We ran MACE-MPA-0 calculations in MACE for 7 films that contain nickel. The table shows the resulting mean nearest-neighbour distance and surface energy.

```json
[
  {"crystal": "NiPtRu2(010)", "crystal structure": "Cm", "film": "8.0 Å", "mean nearest-neighbour distance (Å)": 2.549, "surface energy (J/m²)": 2.4},
  {"crystal": "Zn4Ni3Ag(010)", "crystal structure": "Cmmm", "film": "12.0 Å", "mean nearest-neighbour distance (Å)": 2.527, "surface energy (J/m²)": 1.6},
  {"crystal": "NiPd(11-20)", "crystal structure": "R-3m", "film": "8.0 Å", "mean nearest-neighbour distance (Å)": 2.521, "surface energy (J/m²)": 1.7},
  {"crystal": "Al3Ni(11-20)", "crystal structure": "R-3m", "film": "4.3 Å", "mean nearest-neighbour distance (Å)": 2.512, "surface energy (J/m²)": 1.2},
  {"crystal": "Zn2NiCu(110)", "crystal structure": "P4/mmm", "film": "3.8 Å", "mean nearest-neighbour distance (Å)": 2.510, "surface energy (J/m²)": 1.2},
  {"crystal": "VNiPt(100)", "crystal structure": "Imm2", "film": "4.0 Å", "mean nearest-neighbour distance (Å)": 2.401, "surface energy (J/m²)": 2.2},
  {"crystal": "TiNiSi(001)", "crystal structure": "Pnma", "film": "3.5 Å", "mean nearest-neighbour distance (Å)": 2.372, "surface energy (J/m²)": 2.3}
]
```

In this set, the mean nearest-neighbour distance does not follow the surface energy in any clear way.